# Effective electron mass, effective hole mass and band gap for crystals that contain boron

Below are effective electron mass, effective hole mass and band gap for 13 crystals that contain boron. The values were computed with PBEsol, using GPAW 26.7.0. Mean atomic mass is fixed by the formula and is not a calculated quantity.

```
crystal	structure	electron mass (mₑ)	mean atomic mass (u)	hole mass (mₑ)	band gap (eV)
KAgB2H8	P3m1	0.75	14.72	0.79	3.16
B6SbAsP4	C222	0.32	32.12	0.27	0.80
B2SbP	P-4m2	0.31	43.59	0.24	0.51
GaIn2BAs4	I-4	0.04	76.23	0.08	0.46
NaBBr4	Cmcm	0.39	58.90	2.18	4.19
Ba2Zr6BCl17	I4/m	1.78	55.21	1.97	1.05
GaBP2	P-4m2	0.25	35.62	0.24	0.36
CuBSe2	I-42d	0.42	58.07	0.34	1.36
AlBSbAs	R3m	0.32	58.62	0.22	0.60
B3AsP2	I-4m2	0.31	28.22	0.26	1.08
B2TeS2	I4_1md	0.89	42.67	0.43	1.74
Nb2B2SO7	Cm	1.81	29.29	1.28	1.07
InBN2	P3m1	0.18	38.41	0.39	0.82
```

Effective hole mass and band gap tend to rise together: where effective hole mass is larger, band gap is mostly larger. Compare Ba2Zr6BCl17 and CuBSe2: effective hole mass 1.97 mₑ against 0.34 mₑ, band gap 1.05 eV against 1.36 eV. Here the larger effective hole mass comes with a band gap that is smaller. Mean effective hole mass: 0.21 mₑ for the 4 crystals that contain arsenic, 0.87 mₑ for the rest. Effective hole mass: maximum 2.18 mₑ (NaBBr4), minimum 0.08 mₑ (GaIn2BAs4).